# Summary of lattice parameter a, density of states near the Fermi level and formation energy across crystals of space group P4/mmm that contain aluminium

For 6 crystals of space group P4/mmm that contain aluminium, the table lists lattice parameter a, density of states near the Fermi level and formation energy. These are calculated values, obtained with MS1 in VASP. Just to be clear, the mean atomic masses are not computed results but are simply derived from the formulae.

```
crystal   mean atomic mass (u)   a (Å)  DOS within 0.2 eV of the Fermi level (states/eV per atom)  formation energy (eV/atom)
Al3Rh2Ru                  64.6  2.9800                                                        0.2                     -1.0992
Al3Ni2Ru                  49.9  2.9718                                                        0.3                     -0.7443
Al3Co2Ru                  50.0  2.8921                                                        0.3                     -0.7002
Al3Cu2Ru                  51.5  3.0093                                                        0.2                     -0.5075
TiAl                      37.4  2.8169                                                        0.7                     -0.4317
Ti2AlMo                   54.7  3.2534                                                        0.6                     -0.3455
```

In most cases a larger lattice parameter a goes with a higher mean atomic mass, although there are exceptions. There are exceptions, such as Al3Ni2Ru compared with Al3Co2Ru. The lattice parameter a is larger for Al3Ni2Ru, at 2.9718 Å rather than 2.8921 Å, and yet the mean atomic mass is lower, at 49.9 u rather than 50.0 u. Ti2AlMo has the largest lattice parameter a in the table, at 3.2534 Å, and TiAl the smallest, at 2.8169 Å. Compare Al3Rh2Ru and Al3Ni2Ru: nearly equal in lattice parameter a (2.9800 Å, 2.9718 Å), yet clearly apart in mean atomic mass (64.6 u, 49.9 u).